## Computed net spin moment per atom and density of states near the Fermi level of crystals of two elements

I ran PBEsol+SOC calculations in VASP 6.6.1 for 17 crystals of two elements, and the table collects the resulting net spin moment per atom and density of states near the Fermi level. Before these calculations, the structures had been relaxed with a different method, PBEsol.

```
crystal             net moment per atom (μB)  DOS within 0.2 eV of the Fermi level (states/eV per atom)
Mn8Cr (I4/mmm)                          0.56                                                      1.806
CoNi (CsCl type)                        1.14                                                      1.780
Ni3Pt (Cu3Au type)                      0.55                                                      1.672
AlCo3 (Cu3Au type)                      0.94                                                      1.591
Ni2Pt (CdI2 type)                       0.51                                                      1.577
Co3As (Pm-3n)                           1.01                                                      1.542
Mn3Si (Pm-3n)                           0.41                                                      1.397
CoNi2 (CdI2 type)                       0.98                                                      1.191
Mn3Ge (Cu3Au type)                      1.25                                                      1.122
FeSe (NiAs type)                        1.04                                                      1.069
Fe3Sn (Cu3Au type)                      1.62                                                      0.922
FeSn (P6/mmm)                           0.85                                                      0.899
CoCu (CsCl type)                        0.72                                                      0.877
VSe2 (rutile)                           0.08                                                      0.863
Gd2C (R-3m)                             5.06                                                      0.699
MnAl2 (P4/mmm)                          0.41                                                      0.546
MnAl (P4/mmm)                           1.13                                                      0.542
```

In this table there is no clear relation between the net spin moment per atom and the density of states near the Fermi level. At the top end of the density of states near the Fermi level column sits Mn8Cr with 1.806 states/eV per atom. At the bottom end sits MnAl with 0.542 states/eV per atom.